# Table of germanium vacancies with their maximum shift of a host atom, outward shift of the neighbours and density of states near the Fermi level

Here are 6 germanium vacancies with their maximum shift of a host atom, outward shift of the neighbours and density of states near the Fermi level. The values come from GFN1-xTB calculations run in tblite.

| crystal | crystal structure | defect | max. shift of a host atom (Å) | mean outward shift of neighbours (Å) | DOS within 0.4 eV of the Fermi level (states/eV per atom) |
|---|---|---|---|---|---|
| Ge4SnC3 | P3m1 | Ge vacancy (site 4 of 4), cell of 31 atoms | 0.339 | 0.334 | 0.117 |
| Si3Ge3SnC | R3m | Ge vacancy (site 3 of 3), cell of 31 atoms | 0.374 | −0.104 | 0.158 |
| Ge3C | P3m1 | Ge vacancy (next to 3 C), cell of 35 atoms | 0.489 | 0.486 | 0.224 |
| Si4Ge11C | Pm | Ge vacancy (site 7 of 11), cell of 31 atoms | 0.113 | −0.024 | 0.234 |
| Ge5C | C2/m | Ge vacancy (site 4 of 5), cell of 23 atoms | 0.631 | −0.203 | 0.287 |
| Ge | I4_1/amd | Ge vacancy, +0.5% biaxial strain in the (001) plane, cell of 31 atoms | 0.133 | −0.128 | 0.293 |

Going up in density of states near the Fermi level, the outward shift of the neighbours mostly goes down: a higher density of states near the Fermi level tends to come with a smaller outward shift of the neighbours. It doesn't hold for the Ge vacancy in Ge3C and the Ge vacancy in Ge4SnC3. With 0.224 states/eV per atom against 0.117 states/eV per atom, the Ge vacancy in Ge3C has the higher density of states near the Fermi level of the two, yet its outward shift of the neighbours (0.486 Å) is larger than that of the Ge vacancy in Ge4SnC3 (0.334 Å). Of all the crystals listed, the Ge vacancy in Ge has the highest density of states near the Fermi level and the Ge vacancy in Ge4SnC3 the lowest density of states near the Fermi level: 0.293 states/eV per atom and 0.117 states/eV per atom, respectively.